### Table of formation energy, mean nearest-neighbour distance and density for crystals that contain chromium

Listed below are the formation energy, mean nearest-neighbour distance and density of 12 crystals that contain chromium. The numbers come from calculations with PBE as the method and Quantum ESPRESSO 7.5 as the code. No calculation enters the mean atomic mass, which follows from the composition given by each formula.

```
crystal      structure  formation energy (eV/atom)  mean nearest-neighbour distance (Å)  mean atomic mass (u)  density (g/cm³)
TaCr2      cubic Laves                      -0.116                                2.595                    95           11.323
MnCrTe2         P4/mmm                      -0.016                                2.874                    91            6.325
HfCrWC3           P3m1                      -0.238                                2.165                    75           11.783
CrMo5N6          P-3m1                      -0.425                                2.143                    51            8.752
Sr3CrN3         P6_3/m                      -0.848                                2.133                    51            4.267
YCr2BiO6            R3                      -2.019                                2.085                    50            6.524
TiCrP            P-62m                      -0.967                                2.404                    44            5.661
Cr4FeCoB4         P4/m                      -0.401                                2.025                    37            6.936
TiCrH             Amm2                      -0.055                                1.847                    34            5.517
TiCr4CN4          P3m1                      -0.535                                2.033                    32            6.331
Ti4CrN5           R-3m                      -1.477                                2.106                    31            5.529
Cr3SiO8           Pmmm                      -2.045                                1.864                    26            4.657
```

The mean nearest-neighbour distance and the mean atomic mass move mostly in the same direction: a larger mean nearest-neighbour distance usually goes with a higher mean atomic mass. Ti4CrN5 and Cr4FeCoB4 go against this tendency: Ti4CrN5 has the larger mean nearest-neighbour distance (2.106 Å against 2.025 Å), yet its mean atomic mass is lower, 31 u against 37 u. In the mean nearest-neighbour distance column, the top value is found for MnCrTe2 and the bottom value for TiCrH, 2.874 Å and 1.847 Å respectively.